The product of resistivity and mean free path and c-axis phonon-limited resistivity at 300 K of 10 crystals of space group P4/nmm were computed in the unnamed plane-wave code at the PBEsol level and are listed here.

| crystal | resistivity × mean free path (×10⁻¹⁶ Ω m²) | c-axis phonon-limited resistivity at 300 K (μΩ cm) |
|---|---|---|
| YTiGe | 19.1 | 136.0 |
| IrRu | 4.2 | 8.3 |
| NaCdSi | 17.3 | 51.2 |
| ZrAu | 13.0 | 17.0 |
| PtRh | 4.3 | 8.9 |
| NaAlGa | 15.5 | 55.5 |
| InCu2 | 6.9 | 5.2 |
| TiAu | 13.8 | 29.8 |
| ZrGeSb | 18.3 | 63.1 |
| NbGeSb | 42.3 | 48.5 |

The largest product of resistivity and mean free path in the table belongs to NbGeSb, at 42.3 ×10⁻¹⁶ Ω m², and the smallest to IrRu, at 4.2 ×10⁻¹⁶ Ω m². Where the product of resistivity and mean free path is larger, the c-axis phonon-limited resistivity at 300 K is usually higher too. NbGeSb and NaAlGa run against this tendency: NbGeSb has the larger product of resistivity and mean free path (42.3 ×10⁻¹⁶ Ω m² against 15.5 ×10⁻¹⁶ Ω m²), yet its c-axis phonon-limited resistivity at 300 K is lower, 48.5 μΩ cm against 55.5 μΩ cm.